This table contains calculated values of the maximum atomic spin moment and maximum gap near the Fermi level for 11 point defects in crystals that contain oxygen. The calculations were made with PBE0 in VASP. The calculations were based on structures previously relaxed with r2SCAN.

```
crystal     crystal structure                                      defect  max. spin moment of an atom (μB)  max. gap near the Fermi level (eV)
Ta2NbSbO10                 Cm                                        5% N                             0.573                                3.12
ScAlO3                    R32                  Ge-doped, cell of 40 atoms                             0.347                                3.48
Ba3Zr2O7               I4/mmm                   P-doped, cell of 24 atoms                             0.383                                1.96
SiGeN2O                    Cc                                      25% Ga                             0.220                                3.76
Mg5ZnO6                  C2/m                   N-doped, cell of 24 atoms                             0.491                                3.10
BaTiO3                     Pm                Ti vacancy, cell of 29 atoms                             0.609                                2.03
BaZrO3                 I4/mcm                                     8.33% N                             0.640                                2.52
TaAgO3                   R-3c                Ta vacancy, cell of 39 atoms                             0.427                                1.85
Zn2Ni3O8               P6_3mc  Zn vacancy (4-fold site), cell of 25 atoms                             0.581                                1.64
K2MoO4                 spinel                                       25% V                             0.269                                4.16
BPO4                      I-4                  Si-doped, cell of 30 atoms                             0.268                                6.50
```

Where the maximum gap near the Fermi level is larger, the maximum atomic spin moment is usually smaller. Ta2NbSbO10 with 5% N does not follow this tendency. Compared with P-doped Ba3Zr2O7, it has the larger maximum gap near the Fermi level (3.12 eV against 1.96 eV), but the larger maximum atomic spin moment (0.573 μB against 0.383 μB). Among the crystals listed, the maximum gap near the Fermi level is largest for Si-doped BPO4 at 6.50 eV and smallest for the Zn vacancy in Zn2Ni3O8 at 1.64 eV.